### Density and volume per atom for crystals of two elements

This table gives the density and volume per atom of 11 crystals of two elements. The values come from PBE calculations run in the unnamed plane-wave code. The mean atomic mass was taken from the formula, not from the calculations.

| crystal | structure | density (g/cm³) | volume per atom (Å³) | mean atomic mass (u) |
|---|---|---|---|---|
| BP2 | P4_222 | 2.8 | 14.56 | 24 |
| Sn3Cl2 | P-3m1 | 3.8 | 37.81 | 85 |
| Sc2Ta | cubic Laves | 7.1 | 21.01 | 90 |
| K3W | Cu3Au type | 3.1 | 40.29 | 75 |
| Ir4Mo | P6/mmm | 15.9 | 18.02 | 173 |
| Te2I3 | P4mm | 4.8 | 44.18 | 127 |
| Cs2Au | P4/nmm | 4.6 | 55.84 | 154 |
| Os2Mo | Immm | 17.8 | 14.85 | 159 |
| PbF2 | CdI2 type | 5.8 | 23.24 | 82 |
| K3Rh | P6_3/mmc | 2.4 | 37.59 | 55 |
| AgSi3 | Fm-3m | 4.9 | 16.28 | 48 |

In most cases, the crystal with the higher mean atomic mass also has the higher density. Some pairs break this pattern. Sn3Cl2 and AgSi3 form an exception. The mean atomic mass of Sn3Cl2 is 85 u, against 48 u for AgSi3. The density of Sn3Cl2 is 3.8 g/cm³, which is lower than the 4.9 g/cm³ of AgSi3.

Sn3Cl2 is less dense than AgSi3. Its atoms are heavier. Each atom of Sn3Cl2 occupies 37.81 Å³, each atom of AgSi3 only 16.28 Å³. That difference in volume explains the density fully. Among these crystals, the density is highest for Os2Mo (17.8 g/cm³). It is lowest for K3Rh (2.4 g/cm³).

PBE usually gives volumes slightly larger than measured. Densities are therefore slightly too low.